Band gap and volume per atom of crystals that contain fluorine: calculated values

This table gives calculated values of the band gap and volume per atom for 13 crystals that contain fluorine. The calculations used PBE and were carried out in SIESTA 5.4.2. The mean atomic mass follows from the formula of each compound and is included for reference, not as a calculated result.

```
crystal,band gap (eV),volume per atom (Å³),mean atomic mass (u)
CdSnF6 (R-3),3.5,16.0,43.1
SrCa2F6 (P-3m1),6.9,14.9,31.3
Na3HfF8 (Cmcm),0.0,15.8,33.3
BaCa2F6 (P-3m1),6.6,16.1,36.8
YF3 (P-3m1),7.6,15.1,36.5
CoF3 (ReO3 type),0.0,14.1,29.0
CrF2 (P2_1/c),0.7,13.6,30.0
TaNbO4F2 (P4/mmm),1.1,15.5,47.0
LaYF6 (P2/m),6.5,16.7,42.7
BaSrF4 (Fd-3m),6.4,18.5,50.2
NbSe2F (Amm2),0.0,27.5,67.5
TaO2F (P4_2/mmc),2.0,15.3,58.0
GaCuF4 (Cmmm),0.0,13.2,34.9
```

Within this table, the band gap and the volume per atom show no clear relation to each other.